For 16 crystals that contain oxygen, the volume per atom, minimum direct gap and density were calculated with PBE+D3, using CP2K 2026.2. The values are collected below.

```json
[
  {"crystal": "AgBiO2", "structure": "P6_3/mmc", "volume per atom (Å³)": 19.05, "minimum direct gap (eV)": 1.6, "density (g/cm³)": 7.6},
  {"crystal": "GaAgO2", "structure": "P6_3/mmc", "volume per atom (Å³)": 12.35, "minimum direct gap (eV)": 1.6, "density (g/cm³)": 7.0},
  {"crystal": "AlGaIn2O6", "structure": "R3", "volume per atom (Å³)": 11.18, "minimum direct gap (eV)": 2.0, "density (g/cm³)": 6.3},
  {"crystal": "Ba2Ga2HgO6", "structure": "R-3m", "volume per atom (Å³)": 17.83, "minimum direct gap (eV)": 0.7, "density (g/cm³)": 6.0},
  {"crystal": "GeO2", "structure": "rutile", "volume per atom (Å³)": 9.82, "minimum direct gap (eV)": 1.1, "density (g/cm³)": 5.9},
  {"crystal": "Li2AlGaO4", "structure": "C2/m", "volume per atom (Å³)": 8.52, "minimum direct gap (eV)": 4.9, "density (g/cm³)": 4.3},
  {"crystal": "SrO", "structure": "P6_3/mmc", "volume per atom (Å³)": 20.47, "minimum direct gap (eV)": 2.6, "density (g/cm³)": 4.2},
  {"crystal": "MgZnO2", "structure": "R3m", "volume per atom (Å³)": 12.28, "minimum direct gap (eV)": 1.6, "density (g/cm³)": 4.1},
  {"crystal": "CuCNO", "structure": "R3m", "volume per atom (Å³)": 12.59, "minimum direct gap (eV)": 1.9, "density (g/cm³)": 3.5},
  {"crystal": "Si3As2O9", "structure": "P6_3/m", "volume per atom (Å³)": 13.60, "minimum direct gap (eV)": 4.9, "density (g/cm³)": 3.3},
  {"crystal": "LiGaH4O4", "structure": "P2/m", "volume per atom (Å³)": 7.83, "minimum direct gap (eV)": 3.2, "density (g/cm³)": 3.1},
  {"crystal": "Si2GeSnO8", "structure": "P3", "volume per atom (Å³)": 17.76, "minimum direct gap (eV)": 3.3, "density (g/cm³)": 2.9},
  {"crystal": "Si3CO8", "structure": "C2", "volume per atom (Å³)": 11.53, "minimum direct gap (eV)": 6.3, "density (g/cm³)": 2.7},
  {"crystal": "SO2", "structure": "Pmc2_1", "volume per atom (Å³)": 15.01, "minimum direct gap (eV)": 4.2, "density (g/cm³)": 2.4},
  {"crystal": "SiO2", "structure": "R32", "volume per atom (Å³)": 16.03, "minimum direct gap (eV)": 5.6, "density (g/cm³)": 2.1},
  {"crystal": "LiHO", "structure": "P4/nmm", "volume per atom (Å³)": 8.43, "minimum direct gap (eV)": 4.2, "density (g/cm³)": 1.6}
]
```

In most cases a crystal whose density is higher than another's has a minimum direct gap that is smaller. Compare Li2AlGaO4 and LiGaH4O4: the density is 4.3 g/cm³ for Li2AlGaO4 and 3.1 g/cm³ for LiGaH4O4, while the minimum direct gap is 4.9 eV and 3.2 eV. So here the higher density goes with the larger minimum direct gap. A further case is AgBiO2 compared with Ba2Ga2HgO6. Although AgBiO2 has the higher density of the two, at 7.6 g/cm³ against 6.0 g/cm³, it shows the larger minimum direct gap, 1.6 eV against 0.7 eV. Averaged over the 4 crystals that contain silicon, the density is 2.8 g/cm³. Over the rest it is 4.7 g/cm³. No crystal here has a density above that of AgBiO2, which is 7.6 g/cm³, and none has one below that of LiHO, which is 1.6 g/cm³.